Results for the volume per atom and density of crystals that contain hydrogen

Calculations with LDA in VASP gave the volume per atom and density for 10 crystals that contain hydrogen, which are tabulated below. The mean atomic mass was not a result of the calculations but followed from the chemical formula.

```
crystal            volume per atom (Å³)  density (g/cm³)  mean atomic mass (u)
ScHO2 (P6_3/mmc)                    9.7             3.33                 19.49
LaH3 (I4/mmm)                      10.2             5.78                 35.48
TiH2 (I4/mmm)                       6.8             4.05                 16.63
TiH2 (fluorite)                     6.8             4.03                 16.63
Mg2FeH6 (Fm-3m)                     6.8             2.98                 12.28
ZrH2 (P6/mmm)                       8.3             6.24                 31.08
LiH (P-3m1)                         7.5             0.88                  3.97
TaVH4 (R-3m)                        6.7             9.69                 39.32
ZrH3 (Cu3Au type)                   7.2             5.41                 23.56
ZrH (I-4m2)                        12.8             6.00                 46.12
```

In general, a higher density went together with a higher mean atomic mass, although not in every case. One deviation concerned TiH2 (I4/mmm) and ScHO2. Although TiH2 (I4/mmm) had the higher density, with 4.05 g/cm³ against 3.33 g/cm³, its mean atomic mass (16.63 u) was lower than that of ScHO2 (19.49 u). Density is the mean atomic mass divided by the volume per atom. For ScHO2, the volume per atom of 9.7 Å³, against 6.8 Å³ for TiH2 (I4/mmm), was large enough to make it the less dense crystal even though its atoms were heavier. The extremes of the density were 9.69 g/cm³ for TaVH4 and 0.88 g/cm³ for LiH.